## Poisson's ratio, elastic constant C44 and Young's modulus calculated for crystals that contain aluminium

The 9 crystals that contain aluminium in the table below were treated with PET-OMat-S in UPET 0.3.1, and their calculated Poisson's ratio, elastic constant C44 and Young's modulus are listed.

<table>
<tr><th>crystal</th><th>structure</th><th>Poisson's ratio</th><th>C44 (GPa)</th><th>Young's modulus (GPa)</th></tr>
<tr><td>Al2Ga3BN6</td><td>P3m1</td><td>0.23</td><td>110.41</td><td>315.11</td></tr>
<tr><td>TaAlCu2</td><td>P4mm</td><td>0.33</td><td>107.84</td><td>147.80</td></tr>
<tr><td>Al2CoNi</td><td>R3m</td><td>0.31</td><td>62.75</td><td>146.70</td></tr>
<tr><td>Al3Rh</td><td>Cu3Au type</td><td>0.34</td><td>49.77</td><td>135.08</td></tr>
<tr><td>Al3SbAs2</td><td>I-4m2</td><td>0.26</td><td>43.77</td><td>86.52</td></tr>
<tr><td>Al2SbAs</td><td>P-4m2</td><td>0.26</td><td>41.87</td><td>82.57</td></tr>
<tr><td>Al5NiCu</td><td>R3m</td><td>0.37</td><td>25.16</td><td>79.04</td></tr>
<tr><td>AlInAs2</td><td>P3m1</td><td>0.27</td><td>26.51</td><td>77.46</td></tr>
<tr><td>AlGa4Sb3As2</td><td>R3m</td><td>0.25</td><td>27.05</td><td>75.17</td></tr>
</table>

At 315.11 GPa, the Young's modulus of Al2Ga3BN6 is the highest in the set. The lowest value, 75.17 GPa, belongs to AlGa4Sb3As2. Crystals with a higher Young's modulus generally have a higher elastic constant C44 as well.

The comparison of Al5NiCu with AlGa4Sb3As2 runs counter to this trend. Although Al5NiCu has the higher Young's modulus of the two (79.04 GPa against 75.17 GPa), its elastic constant C44 is lower (25.16 GPa against 27.05 GPa). Averaged over the 4 crystals that contain arsenic, the Young's modulus is 80.43 GPa. For the other crystals the mean is 164.75 GPa.